**Calculated band gaps of crystals that contain selenium**

For 9 crystals that contain selenium, the band gaps listed here were calculated with r2SCAN, using GPAW. Unlike the other columns, the mean atomic mass comes from the formula, not from the calculations.

```
crystal              mean atomic mass (u)  band gap (eV)
Be4TeSe3 (P-43m)                     50.1           2.51
Mg6TeSe3S2 (Pm)                      47.9           2.39
AlCd2AgSe4 (I-42m)                   84.4           1.28
SrSe2 (I4/mmm)                       81.9           0.97
Sc4MnZnSe8 (F-43m)                   66.6           0.59
Hg6TeSe3S2 (P3m1)                   136.0           0.00
GeSb2Te2Se2 (I-4m2)                 104.2           0.00
TeSe3 (R-3c)                         91.1           0.00
CuAgHgGeSe4 (Aem2)                   95.1           0.00
```

Crystals with a larger band gap mostly have a lower mean atomic mass. One exception is AlCd2AgSe4: its band gap is larger than that of Sc4MnZnSe8 (1.28 eV against 0.59 eV), yet its mean atomic mass, 84.4 u, is higher than that of Sc4MnZnSe8, 66.6 u.

It should be kept in mind that calculations like these say nothing about whether each crystal can be made, and some are known only on paper.